Calculated band gaps for 7 crystals of space group P-1 that contain oxygen are given in the table. The calculations used PBE0@PBE as implemented in GPAW. The crystal structures had been relaxed with r2SCAN+D3(BJ) before these calculations. Unlike the other columns, the mean atomic mass is taken from the formula rather than from any calculation.

\begin{tabular}{lrr}
\hline
crystal & band gap (eV) & mean atomic mass (u) \\
\hline
As2PH5O10 & 6.7 & 19.21 \\
AsP2H5O10 & 7.3 & 16.77 \\
As3H5O10 & 6.2 & 21.66 \\
Ga2Ge4O11 & 4.6 & 35.64 \\
In2Ge4O11 & 3.6 & 40.95 \\
P3H5O10 & 8.7 & 14.33 \\
Al2Ge4O11 & 5.0 & 30.62 \\
\hline
\end{tabular}

The band gap and the mean atomic mass rank the crystals in strictly opposite order. In2Ge4O11 shows the smallest band gap (3.6 eV), and P3H5O10 the largest (8.7 eV). For Al2Ge4O11 5.0 eV, Ga2Ge4O11 4.6 eV, In2Ge4O11 3.6 eV, with one element exchanged down the periodic table, the band gap decreases monotonically.